# Table of band gap and ionisation energy, single layers that contain selenium

For 10 single layers that contain selenium, band gap and ionisation energy were computed. The method was PBEsol, and the program was the unnamed code. The table shows the results.

| crystal | band gap (eV) | ionisation energy (eV) |
|---|---|---|
| Al6Se5S | 1.96 | 5.94 |
| Ga6Te4SeS | 1.62 | 5.23 |
| Ga3Te2Se | 1.54 | 5.13 |
| W3Te2Se4 | 1.43 | 4.92 |
| SnSe | 0.71 | 4.19 |
| BiSbTe2Se | 0.68 | 5.14 |
| Bi2Sb4TeSe8 | 0.54 | 5.51 |
| ZrSe2 | 0.33 | 5.53 |
| ZrSe3 | 0.22 | 5.21 |
| HfTiSe2S2 | 0.00 | 5.55 |

Al6Se5S has the highest ionisation energy in the table, 5.94 eV. The lowest ionisation energy belongs to SnSe, with 4.19 eV. In this table, the ionisation energy does not follow the band gap in any clear way.